### Computed minimum direct gap, ionisation energy and mean nearest-neighbour distance of selected films with (11-20) faces that contain sulfur

For each of 13 films with (11-20) faces that contain sulfur, the table records the minimum direct gap, ionisation energy and mean nearest-neighbour distance as calculated with PBE in Quantum ESPRESSO.

| crystal | crystal structure | film | minimum direct gap (eV) | ionisation energy (eV) | mean nearest-neighbour distance (Å) |
|---|---|---|---|---|---|
| Y2Al2SO5(11-20) | – | 11 Å, S at the surface | 3.350 | 7.392 | 1.996 |
| CdHgS2(11-20) | – | 8 Å, S at the surface | 1.115 | 5.807 | 2.508 |
| Cd2SeS(11-20) | P3m1 | 4.3 Å | 2.208 | 6.014 | 2.516 |
| Pb2SeS(11-20) | R-3m | 4.3 Å | 1.861 | 4.828 | 2.761 |
| MgZnSeS(11-20) | P3m1 | 4.1 Å | 3.078 | 6.329 | 2.335 |
| SrCaTeS(11-20) | R3m | 8.8 Å | 2.019 | 4.390 | 2.860 |
| Sn5Se3S2(11-20) | R-3m | 8.4 Å | 0.977 | 4.628 | 2.730 |
| CdHgSeS(11-20) | – | 8 Å, Se at the surface | 1.000 | 5.519 | 2.543 |
| Zn2CdHgS4(11-20) | P3m1 | 8.0 Å | 1.648 | 5.987 | 2.378 |
| Pb5SeS4(11-20) | R-3m | 8.6 Å | 1.402 | 4.666 | 2.768 |
| Sc2CS(11-20) | P3m1 | 5.7 Å | 1.012 | 3.518 | 2.161 |
| CdZnS2(11-20) | R3m | 4.0 Å | 2.375 | 6.087 | 2.326 |
| Pb5TeS4(11-20) | R-3m | 8.6 Å | 1.343 | 4.676 | 2.790 |

The ionisation energy ranges from 3.518 eV for Sc2CS(11-20) to 7.392 eV for Y2Al2SO5(11-20). A higher ionisation energy generally goes with a larger minimum direct gap in this table, with some exceptions.

One exception is CdHgS2(11-20): its ionisation energy of 5.807 eV is higher than the 4.390 eV of SrCaTeS(11-20), but its minimum direct gap, 1.115 eV, is smaller than that of SrCaTeS(11-20), 2.019 eV. Splitting the table gives a mean ionisation energy of 6.134 eV for the 3 crystals that contain zinc and of 5.144 eV for all others.